# Crystals with the rock-salt structure compared by elastic constant C44 and bulk modulus

Below are the elastic constant C44 and bulk modulus of 10 crystals with the rock-salt structure. Each value comes from a PBEsol calculation carried out in VASP.

| crystal | C44 (GPa) | bulk modulus (GPa) |
|---|---|---|
| VSe | 1 | 80 |
| TlI | 3 | 18 |
| TlBr | 3 | 21 |
| RbH | 8 | 13 |
| GeSb | 21 | 70 |
| EuSe | 24 | 52 |
| SrS | 26 | 53 |
| YN | 126 | 171 |
| CoH | 129 | 238 |
| GaN | 216 | 232 |

Crystals with a higher elastic constant C44 tend to have a higher bulk modulus as well. Not every pair fits, however. Compared with VSe, RbH has the higher elastic constant C44, 8 GPa against 1 GPa, and still its bulk modulus of 13 GPa is lower than the 80 GPa of VSe.